**Crystals of two elements: volume per atom and density**

The volume per atom and density of 11 crystals of two elements are shown below. They were computed with SIESTA at the PW91 level. The mean atomic mass comes from the formula alone, not from the calculations.

```
crystal              mean atomic mass (u)  volume per atom (Å³)  density (g/cm³)
ScAs (rock salt)                    59.94                 20.69              4.8
V3Si (Pm-3n)                        45.23                 13.13              5.7
HgSe (zinc blende)                 139.78                 29.72              7.8
Sc2V (P-6m2)                        46.95                 20.15              3.9
Li2Al (Cmcm)                        13.62                 16.62              1.4
TiO2 (P4_2/nmc)                     26.62                 10.13              4.4
Zr2Ni (I4/mcm)                      80.38                 18.36              7.3
LaCu5 (P6/mmm)                      76.11                 15.80              8.0
Al2Cu (I4/mcm)                      39.17                 15.05              4.3
Rb2S (antifluorite)                 67.67                 39.54              2.8
SiC (P6_3mc)                        20.05                 10.64              3.1
```

The volume per atom ranges from 10.13 Å³ for TiO2 to 39.54 Å³ for Rb2S. Most crystals with a larger volume per atom also show a higher mean atomic mass. Compare Sc2V and LaCu5. The volume per atom is 20.15 Å³ for Sc2V and 15.80 Å³ for LaCu5. The mean atomic mass is 46.95 u for Sc2V and 76.11 u for LaCu5. So Sc2V has the larger volume per atom but the lower mean atomic mass.